## Calculated effective electron mass and volume per atom for crystals that contain oxygen

Here are 17 crystals that contain oxygen with their effective electron mass and volume per atom, calculated with HSE06 using the unnamed code. Unlike the other columns, the mean atomic mass is simply worked out from the formula.

| crystal | structure | electron mass (mₑ) | mean atomic mass (u) | volume per atom (Å³) |
|---|---|---|---|---|
| WSi3O8 | Immm | 1.95 | 33.01 | 8.6 |
| Nb2O5 | C2/m | 0.66 | 37.97 | 13.9 |
| MgWO4 | P2/c | 2.13 | 45.36 | 10.9 |
| BaTiO3 | Amm2 | 0.79 | 46.64 | 12.9 |
| LiTaO3 | R3c | 0.98 | 47.18 | 10.5 |
| YCuSO | P4/nmm | 0.34 | 50.13 | 15.3 |
| NaTaO3 | R3c | 0.53 | 50.39 | 11.9 |
| WO3 | Pbcn | 0.40 | 57.96 | 13.8 |
| Y4Cu4Se3SO4 | I4mm | 0.28 | 58.92 | 16.2 |
| LuSbO4 | I4_1/a | 0.37 | 60.12 | 12.1 |
| LaSbO3 | R3m | 0.72 | 61.73 | 21.0 |
| YCuSeO | P4/nmm | 0.26 | 61.86 | 16.5 |
| BiFeO3 | R3c | 2.06 | 62.56 | 12.6 |
| LaTaO4 | Pbca | 0.54 | 63.98 | 13.8 |
| Zn3CdHg2O6 | Cm | 0.26 | 67.14 | 13.0 |
| ZnCdHgO3 | C2/m | 0.25 | 71.06 | 13.4 |
| ZnCd3Hg2O6 | Cm | 0.23 | 74.98 | 14.4 |

On the whole, the effective electron mass falls as the mean atomic mass rises in this table. BiFeO3 doesn't follow this. Its mean atomic mass is higher than that of YCuSO (62.56 u against 50.13 u), yet its effective electron mass, 2.06 mₑ, is larger than the 0.34 mₑ of YCuSO. LaTaO4 and Y4Cu4Se3SO4 are another exception: LaTaO4 has the higher mean atomic mass (63.98 u against 58.92 u), yet its effective electron mass is larger than that of Y4Cu4Se3SO4 (0.54 mₑ against 0.28 mₑ).